### Calculated mean nearest-neighbour distance, density of states near the Fermi level, work function and surface energy for films with (110) faces that contain nitrogen

This table reports the mean nearest-neighbour distance, density of states near the Fermi level, work function and surface energy of 9 films with (110) faces that contain nitrogen, calculated with PBEsol using Quantum ESPRESSO.

```
crystal          crystal structure   film  mean nearest-neighbour distance (Å)  DOS within 0.2 eV of the Fermi level (states/eV per atom)  work function (eV)  surface energy (J/m²)
Ta2N(110)                 I4_1/amd  6.2 Å                               2.0342                                                       0.83                3.75                    3.3
V2N(110)                  I4_1/amd  4.2 Å                               1.8833                                                       1.17                3.76                    3.1
TiN(110)                 rock salt  5.9 Å                               1.9971                                                       0.48                3.35                    3.1
Ti2N(110)                 I4_1/amd  7.3 Å                               1.9860                                                       0.89                3.37                    3.0
ZrN(110)                 rock salt  8.1 Å                               2.1704                                                       0.53                2.97                    3.0
ZrHf2Ti2N5(110)             I4/mmm  8.8 Å                               2.1030                                                       0.45                2.32                    1.6
TiNbCN(110)                 P4/mmm  6.5 Å                               2.1015                                                       0.40                3.41                    1.6
HfTi2CN2(110)               I4/mmm  8.8 Å                               2.0691                                                       0.30                3.09                    1.4
ZrCrN2(110)                 P4/mmm  4.4 Å                               2.0412                                                       0.46                2.76                    1.3
```

In most cases, a higher surface energy goes together with a higher density of states near the Fermi level. This does not hold for TiN(110) compared with Ti2N(110). With a higher surface energy, 3.1 J/m² versus 3.0 J/m², TiN(110) nonetheless has a lower density of states near the Fermi level, 0.48 states/eV per atom versus 0.89 states/eV per atom. The tendency is also broken by TiNbCN(110) and ZrCrN2(110), since TiNbCN(110), despite its higher surface energy (1.6 J/m², compared with 1.3 J/m² for ZrCrN2(110)), has a density of states near the Fermi level of 0.40 states/eV per atom, which is lower than the 0.46 states/eV per atom of ZrCrN2(110).